# Calculated maximum atomic spin moment and maximum gap near the Fermi level for point defects in crystals that contain lithium

revPBE calculations in SIESTA 5.4.2 gave the maximum atomic spin moment and maximum gap near the Fermi level listed here for 8 point defects in crystals that contain lithium. Relaxation of the structures had been done with PBEsol, ahead of the calculations listed here.

| crystal | crystal structure | defect | max. spin moment of an atom (μB) | max. gap near the Fermi level (eV) |
|---|---|---|---|---|
| LiNbO3 | R-3 | Li vacancy, cell of 39 atoms | 0.1 | 3.9 |
| Li6MgF8 | Fm-3m | F vacancy (6-fold site), cell of 29 atoms | 0.1 | 5.5 |
| LiTa2AgO6 | R3 | Ta vacancy (site 2 of 2), cell of 39 atoms | 0.3 | 1.9 |
| LiC | Immm | P-doped, cell of 32 atoms | 0.3 | 2.4 |
| BaLi2MgP2O8 | P-3 | Ge-doped, cell of 42 atoms | 0.5 | 5.5 |
| LiTaO3 | R3c | Ta-on-Li antisite, cell of 40 atoms | 0.7 | 2.7 |
| CsLiMoO4 | F-43m | Co-doped, cell of 28 atoms | 2.0 | 1.8 |
| CsLi2Cl3 | Cmcm | Mn-doped, cell of 24 atoms | 3.9 | 1.6 |

A tendency showed between maximum atomic spin moment and maximum gap near the Fermi level: as one rose, the other mostly fell. The Ta-on-Li antisite in LiTaO3 and the Ta vacancy in LiTa2AgO6 did not fit the tendency. The Ta-on-Li antisite in LiTaO3 had the larger maximum atomic spin moment, 0.7 μB against 0.3 μB, and still the larger maximum gap near the Fermi level, 2.7 eV against 1.9 eV.